## Screening crystals of space group P-43m that contain arsenic by band gaps

The table below lists the band gaps of 8 crystals of space group P-43m that contain arsenic, calculated with PBE in Elk. Keep in mind that the mean atomic mass is taken from the formula and is not an output of the calculations. With PBE, calculated band gaps usually come out smaller than measured values.

```
crystal	band gap (eV)	mean atomic mass (u)
Al4AsP3	1.32	34
Al4As3P	1.39	45
Al4SbAs3	0.73	57
Y2Mg3As4	1.33	61
Al4Sb3As	0.74	69
In4AsN3	0.00	72
GaIn3As4	0.00	89
In4As3P	0.00	89
```

- Compare Al4AsP3 (band gap 1.32 eV, mean atomic mass 34 u) with Y2Mg3As4 (band gap 1.33 eV, mean atomic mass 61 u). The band gap nearly agrees, while the mean atomic mass does not.
- Where the band gap is larger, the mean atomic mass is usually lower.
- The trend has exceptions. Al4As3P has a larger band gap than Al4AsP3 (1.39 eV against 1.32 eV), yet its mean atomic mass, 45 u, is higher than that of Al4AsP3, 34 u.
- For the other crystals the mean band gap is 1.10 eV, whereas the 3 crystals that contain indium average 0.00 eV.